### Computed density and volume per atom, crystals that contain aluminium

This table gives calculated density and volume per atom of 9 crystals that contain aluminium. The calculations were done with LDA in GPAW. Mean atomic masses are taken from the formulas, not from the calculations.

| crystal | structure | mean atomic mass (u) | density (g/cm³) | volume per atom (Å³) |
|---|---|---|---|---|
| AlCuPt | half-Heusler | 95 | 10.57 | 14.960 |
| Ti2TaAl3 | P4/mmm | 60 | 6.37 | 15.530 |
| AlIn2BSb4 | Pmm2 | 94 | 5.71 | 27.410 |
| Ga3AlN4 | P3m1 | 37 | 5.41 | 11.201 |
| Al2BiSb | R3m | 96 | 5.39 | 29.651 |
| Al2GaInN4 | Pm | 37 | 5.25 | 11.651 |
| Al3Co | Cu3Au type | 35 | 4.48 | 12.961 |
| AlB2P3 | Cmc2_1 | 24 | 2.83 | 13.828 |
| LiAlO2 | R3m | 16 | 2.77 | 9.867 |

The largest volume per atom belongs to Al2BiSb with 29.651 Å³, the smallest volume per atom to LiAlO2 with 9.867 Å³. Most crystals with a larger volume per atom also have a higher mean atomic mass, with some exceptions. The trend does not always hold. AlB2P3 has a larger volume per atom than Ga3AlN4 (13.828 Å³ against 11.201 Å³), yet its mean atomic mass is lower: 24 u compared with 37 u.